Table of mean nearest-neighbour distance and density, crystals of space group R3m that contain arsenic

6 crystals of space group R3m that contain arsenic are listed below with their mean nearest-neighbour distance and density. All values were calculated with PBE in VASP.

| crystal | mean nearest-neighbour distance (Å) | density (g/cm³) |
|---|---|---|
| CdHgAsF | 2.42 | 6.3 |
| BeSnAs2 | 2.41 | 5.0 |
| Al4SbAs2N | 2.30 | 3.8 |
| BeGeAs2 | 2.32 | 4.7 |
| CdHgAsI | 2.72 | 6.0 |
| BeSiAs2 | 2.29 | 4.0 |

Where the mean nearest-neighbour distance is larger, the density is usually higher too. One case against the trend: for Al4SbAs2N the mean nearest-neighbour distance is 2.30 Å and the density is 3.8 g/cm³, for BeSiAs2 the mean nearest-neighbour distance is 2.29 Å and the density is 4.0 g/cm³. The larger mean nearest-neighbour distance here comes with the lower density. Range of the density: from 3.8 g/cm³ for Al4SbAs2N to 6.3 g/cm³ for CdHgAsF. Down the group, in the series BeSiAs2 4.0 g/cm³, BeGeAs2 4.7 g/cm³, BeSnAs2 5.0 g/cm³, the density increases step by step. Similar mean nearest-neighbour distance, different density: CdHgAsF with 2.42 Å and 6.3 g/cm³, BeSnAs2 with 2.41 Å and 5.0 g/cm³.